Calculated band gaps of crystals of space group C2/m that contain oxygen

This table holds calculated band gaps for 10 crystals of space group C2/m that contain oxygen. The method was PBE, run in GPAW 26.7.0. Mean atomic mass depends only on the formula. It is not a result of the calculations.

| crystal | mean atomic mass (u) | band gap (eV) |
|---|---|---|
| CaV2O6 | 26 | 2.682 |
| Mg6ZnCdO8 | 28 | 2.592 |
| Sr4ScNbO8 | 44 | 2.382 |
| MgTiCu2O4 | 33 | 0.904 |
| TaMnO4 | 50 | 0.258 |
| Ta2NbWO8 | 64 | 0.000 |
| TiNb3O8 | 38 | 0.000 |
| Co3NiPd2O6 | 45 | 0.000 |
| Ba3Ti3O8 | 49 | 0.000 |
| BaSrCuO3 | 56 | 0.000 |

In most pairs of crystals, the one with the larger band gap has the lower mean atomic mass. Check TaMnO4 and TiNb3O8 for yourself. TaMnO4 has the larger band gap (0.258 eV, against 0.000 eV for TiNb3O8), yet its mean atomic mass (50 u) is higher than that of TiNb3O8 (38 u).